We use VASP 6.6.1 with HSE06 to calculate the maximum atomic spin moment and maximum gap near the Fermi level of 11 point defects in crystals that contain oxygen. The table shows the results. The calculations use crystal structures that we relax beforehand with r2SCAN.

```
crystal    crystal structure                        defect  max. spin moment of an atom (μB)  max. gap near the Fermi level (eV)
Mn2CrO4                 C2/c     N-doped, cell of 28 atoms                               4.5                               1.831
MgCr4CoO8              F-43m                       6.25% N                               2.9                               1.963
Ba6Ni5O15                R32    Pt-doped, cell of 26 atoms                               1.7                               2.167
MgO                rock salt    Hf-doped, cell of 54 atoms                               1.2                               5.909
MgIn2O4               spinel  Mg vacancy, cell of 27 atoms                               0.4                               1.687
TaInO4                  P2/c                       3.12% P                               0.3                               2.092
Ta2O5                   Cmmm                      12.5% Pd                               0.3                               1.322
LuScTa2O8                 P2    Zr-doped, cell of 24 atoms                               0.3                               5.274
ZrO2                P4_2/nmc                      6.25% Ag                               0.3                               3.416
BaAl2O4               P6_322    Cd-doped, cell of 42 atoms                               0.2                               4.414
Ca3SnO                 Pm-3m    As-doped, cell of 40 atoms                               0.0                               0.218
```

The maximum atomic spin moment does not follow the maximum gap near the Fermi level in any clear way here. The largest maximum atomic spin moment we find is that of N-doped Mn2CrO4, 4.5 μB, and the smallest maximum atomic spin moment is that of As-doped Ca3SnO, 0.0 μB.